For 7 crystals of space group Cmmm that contain cobalt, the mean nearest-neighbour distance, density of states at the Fermi level and density given below were calculated with PBE using the unnamed code.

```
crystal     mean nearest-neighbour distance (Å)  DOS at the Fermi level (states/eV per atom)  density (g/cm³)
Co3Ni2Ru5                                 2.581                                          1.2            10.78
Co3Ni2Pd5                                 2.640                                          1.4            10.31
Fe5Co3Ni2                                 2.457                                          1.1             8.28
Fe3Co2Pt                                  2.496                                          1.0            10.65
FeCo                                      2.451                                          0.8             8.34
Al2GaCo2Pt                                2.509                                          0.3             9.38
Al5Co3Ni2                                 2.475                                          0.6             6.03
```

Of all entries, Co3Ni2Ru5 has the highest density (10.78 g/cm³) and Al5Co3Ni2 has the lowest (6.03 g/cm³). Comparing any two crystals, the one with the larger mean nearest-neighbour distance usually has the higher density too. The tendency does not hold for Al5Co3Ni2 and FeCo. Although Al5Co3Ni2 has the larger mean nearest-neighbour distance, 2.475 Å compared with 2.451 Å, its density of 6.03 g/cm³ is lower than the 8.34 g/cm³ of FeCo.